### Calculated density and Debye temperature of crystals of two elements

Listed here are 11 crystals of two elements with their density and Debye temperature, calculated at the vdW-DF-cx level using SIESTA 5.4.2.

```
crystal               density (g/cm³)  elastic Debye temperature (K)
YPt3 (Cu3Au type)               16.53                            294
TaRh3 (Cu3Au type)              14.14                            470
TaNb (CsCl type)                12.83                            252
VRu (CsCl type)                  9.51                            405
WS2 (Pa-3)                       8.09                            355
PbSe (rock salt)                 8.08                            204
Mg2Pb (antifluorite)             5.19                            244
TiO2 (rutile)                    4.23                            728
SeS (C2)                         4.09                            254
NaBr (rock salt)                 3.16                            216
CaS (rock salt)                  2.63                            468
```

At 728 K, the Debye temperature of TiO2 is the highest in the set. The lowest Debye temperature belongs to PbSe, with 204 K. Across this set, the density gives no reliable indication of the Debye temperature.